The table lists the band gap and mean nearest-neighbour distance of 6 crystals of space group Cc, calculated with optB88-vdW in SIESTA 5.4.2. The column for mean atomic mass is taken from the formula of each crystal rather than calculated.

```
crystal,mean atomic mass (u),band gap (eV),mean nearest-neighbour distance (Å)
SiSe2,62,1.802,2.33
AgHgAsS3,80,1.022,2.42
CdAgAsS3,65,1.260,2.42
WMoS4,68,0.952,2.43
WMoSe4,99,0.962,2.57
WMoTe4,132,0.823,2.77
```

There is a general tendency for the band gap to be smaller in crystals where the mean nearest-neighbour distance is larger. WMoSe4 goes against this tendency. Its mean nearest-neighbour distance is larger than that of WMoS4 (2.57 Å against 2.43 Å), yet its band gap is larger (0.962 eV against 0.952 eV). Crystals that contain molybdenum (3 of them) average 0.912 eV in band gap, compared with 1.361 eV for the remaining entries. At the two ends of the band gap range are SiSe2, with 1.802 eV, and WMoTe4, with 0.823 eV.